# Point defects in crystals that contain oxygen: calculated gap between filled and empty levels and distance to the site's neighbours

The following table gives calculated gap between filled and empty levels and distance to the site's neighbours for 13 point defects in crystals that contain oxygen. The calculations used r2SCAN and were carried out in the unnamed plane-wave code.

| crystal | crystal structure | defect | gap between filled and empty levels (eV) | mean distance to neighbours (Å) |
|---|---|---|---|---|
| Sr3V2O8 | R-3m | Nb-doped, cell of 26 atoms | 4.1 | 1.83 |
| ZrO2 | Pca2_1 | Ti-doped, cell of 48 atoms | 3.5 | 2.11 |
| MgAl2O4 | spinel | 12.5% Se | 3.0 | 2.35 |
| ScNbO4 | P2/c | 25% V | 2.8 | 1.92 |
| Nb2O5 | C2/c | Au-doped, cell of 42 atoms | 1.7 | 1.99 |
| TiO2 | I4_1/amd | 25% Pd | 1.4 | 1.99 |
| Y2Si2O7 | P2_1/m | Zr-doped, cell of 44 atoms | 1.0 | 2.30 |
| SnO2 | rutile | 25% Pd | 0.5 | 2.01 |
| SrWO4 | I4_1/a | Lu-doped, cell of 24 atoms | 0.1 | 2.37 |
| YTaO4 | C2/c | Zr-doped, cell of 24 atoms | 0.1 | 2.25 |
| AlGaO3 | R3c | 12.5% Si | 0.0 | 1.82 |
| LaBi2IO4 | P4/mmm | Sn-doped, cell of 32 atoms | 0.0 | 2.15 |
| Ga3InCu4O8 | P2/m | 25% Pd | 0.0 | 2.00 |

There is no clear connection here between distance to the site's neighbours and gap between filled and empty levels.